Below, the table shows the band gaps of 11 crystals that contain strontium, as we calculate them with B3LYP in VASP. The crystal structures come from an earlier relaxation with r2SCAN. Unlike the other columns, the mean atomic mass is not a calculated result but follows from the formula.

```
crystal	band gap (eV)	mean atomic mass (u)
SrZrTiPbO6 (Pmm2)	4.01	53.0
Sr3SeS2 (P-3m1)	3.67	67.7
SrSnO3 (Imma)	3.72	50.9
BaSrZrTiO6 (F-43m)	4.23	46.0
SrTi2PbO6 (P4/mmm)	3.58	48.7
SrGaBO4 (Pnma)	5.74	33.2
SrCaTe2 (R-3m)	2.88	95.7
SrSnO3 (I4/mcm)	3.72	50.9
Sr2TaAlO6 (Fm-3m)	5.49	47.9
Sr2TiSnO6 (Fm-3m)	5.01	43.8
BaSrTaAlO6 (F-43m)	5.47	52.9
```

Crystals with a larger band gap tend to have a lower mean atomic mass. SrZrTiPbO6 does not follow this trend. Its band gap is larger than that of SrTi2PbO6 (4.01 eV against 3.58 eV), but its mean atomic mass is higher (53.0 u against 48.7 u). Of all the crystals here, SrGaBO4 shows the largest band gap, at 5.74 eV, while SrCaTe2 shows the smallest band gap, at 2.88 eV.